Calculated volume per atom and density for crystals of space group C2/m

For 9 crystals of space group C2/m, the table gives the volume per atom and density as calculated with PBE. The calculations were run in GPAW. Unlike the other columns, the mean atomic mass was not calculated but taken from the formula.

| crystal | volume per atom (Å³) | mean atomic mass (u) | density (g/cm³) |
|---|---|---|---|
| MnFe6 | 11.420 | 56 | 8.10 |
| CoNiRu2Si8 | 14.086 | 45 | 5.35 |
| BaZrFe4P4 | 14.915 | 58 | 6.41 |
| ScAlN2 | 10.018 | 25 | 4.14 |
| BaSrAl8 | 23.136 | 44 | 3.16 |
| Ti3Mo4 | 15.923 | 75 | 7.86 |
| W2Mo | 15.999 | 155 | 16.04 |
| Ga2In3 | 23.872 | 97 | 6.73 |
| Nb6C5 | 12.186 | 56 | 7.65 |

On the whole, the density tends to be higher where the mean atomic mass is higher. Compare Ga2In3 and MnFe6: the mean atomic mass is higher for Ga2In3 (97 u, against 56 u), but the density is lower (6.73 g/cm³, against 8.10 g/cm³). With a volume per atom of 23.872 Å³ against 11.420 Å³ for MnFe6, the atoms of Ga2In3 are spread over more space, and that is why Ga2In3 has the lower density even though its atoms are heavier. W2Mo has the highest density in the table, 16.04 g/cm³, and BaSrAl8 the lowest, 3.16 g/cm³.